# Crystals of space group Fdd2 compared by band gaps

For 8 crystals of space group Fdd2, the band gaps listed here come from calculations with PBE, carried out in GPAW. The structures themselves were not optimized in this step but had already been relaxed with r2SCAN. One column stands apart: the mean atomic mass is read off the formula, not obtained from the calculations.

```
crystal,band gap (eV),mean atomic mass (u)
P2O5,5.65,20.28
TiP2S6,1.38,33.58
P2S5,1.47,31.75
NaBiTe2,0.88,121.79
HfP2S6,2.31,48.09
ZrP2S6,2.00,38.39
Au2O3,0.92,88.39
P2Se5,0.60,65.26
```

As a rule, crystals with a larger band gap here have a lower mean atomic mass, though the pattern is not without exceptions. The trend does not always hold. HfP2S6 has a larger band gap than TiP2S6 (2.31 eV against 1.38 eV), yet its mean atomic mass is higher: 48.09 u compared with 33.58 u.

Band gaps calculated with PBE are usually smaller than the measured ones.